Crystals that contain arsenic: band gap and mean nearest-neighbour distance

The table below holds 6 crystals that contain arsenic. Its columns give the band gap and mean nearest-neighbour distance. The values come from calculations with WC in GPAW. Band gaps calculated with WC are usually smaller than measured ones.

```
crystal    structure  band gap (eV)  mean nearest-neighbour distance (Å)
Sr2Au2AsP      P-6m2           0.00                               2.7865
In2SbAs         P3m1           0.00                               2.6848
In3As2P         P3m1           0.00                               2.5864
CdAs2         I4_122           0.24                               2.5331
Ga3As2P         P3m1           0.66                               2.4169
Al3As2P         P3m1           1.26                               2.4133
```

Crystals with a larger mean nearest-neighbour distance mostly have a smaller band gap. This is a tendency, not a strict rule. The series Al3As2P 1.26 eV, Ga3As2P 0.66 eV, In3As2P 0.00 eV replaces one element by the next one down its group. The band gap goes down every time.